The following table gives calculated ionisation energy and electron affinity for 10 films that contain cadmium. The calculations used LDA as implemented in CP2K 2026.2. The crystal structures were relaxed beforehand with r2SCAN.

```
crystal            crystal structure    film  ionisation energy (eV)  electron affinity (eV)
CdAg2SiS4(100)                 I-42m   5.5 Å                   5.979                   3.803
MgCd2C3N6(010)                  C2/m   5.2 Å                   5.319                   3.243
Zn2CdS3(110)                  Cmc2_1  11.7 Å                   6.095                   4.167
Ga4CdAs4S(11-20)                 R3m   6.0 Å                   5.278                   4.709
CdSiSbN(11-20)                  P3m1   7.8 Å                   5.051                   4.001
MgCdTe2(11-20)                  P3m1   4.6 Å                   6.042                   3.389
Na4ZnCdS4(001)                  I222  10.9 Å                   4.953                   3.038
MgCd3O4(010)                    Amm2  12.9 Å                   5.894                   5.329
Cs2MgCdBr6(10-10)              P-3m1  13.1 Å                   6.027                   2.823
CdBiS2Br(010)                   C2/m   4.0 Å                   6.434                   4.246
```

The electron affinity is largest for MgCd3O4(010), with 5.329 eV, and smallest for Cs2MgCdBr6(10-10), with 2.823 eV. No consistent trend connects the ionisation energy with the electron affinity in this table. The ionisation energy hardly distinguishes MgCd2C3N6(010) from Ga4CdAs4S(11-20), at 5.319 eV and 5.278 eV, whereas the electron affinity differs clearly: 3.243 eV against 4.709 eV.